Crystals of space group P-3m1: formation energy, mean nearest-neighbour distance and density

Using UPET 0.3.1 with PET-OMat-S, the formation energy, mean nearest-neighbour distance and density were calculated for 9 crystals of space group P-3m1. The table below shows what came out. We should keep in mind that the mean atomic mass is not a calculated result. It is simply read off from the formula.

\begin{tabular}{lrrrr}
\hline
crystal & formation energy (eV/atom) & mean nearest-neighbour distance (Å) & mean atomic mass (u) & density (g/cm³) \\
\hline
TiMo2N3 & -0.8344 & 2.157 & 47.0 & 7.8 \\
Ta2Nb4C3 & -0.5506 & 2.197 & 85.5 & 10.0 \\
Zr2HfC3 & -0.9456 & 2.339 & 66.2 & 8.5 \\
MnCo2 & 0.0718 & 2.423 & 57.6 & 9.4 \\
MnFe3Co2 & 0.0265 & 2.436 & 56.7 & 8.4 \\
Al3Cu2 & -0.1732 & 2.471 & 41.6 & 4.6 \\
VMoAs2 & -0.3137 & 2.520 & 74.2 & 7.8 \\
Mg2HgSe3 & -0.7828 & 2.794 & 81.0 & 6.0 \\
Cs2MgTiBr6 & -1.6507 & 2.945 & 81.7 & 3.9 \\
\hline
\end{tabular}

Comparing any two crystals in the table, the one with the larger mean nearest-neighbour distance will usually have the lower density. This is a general pattern rather than a rule without exceptions. MnCo2 does not follow this pattern. Its mean nearest-neighbour distance of 2.423 Å is larger than the 2.157 Å of TiMo2N3, yet its density, 9.4 g/cm³, is higher than that of TiMo2N3 (7.8 g/cm³).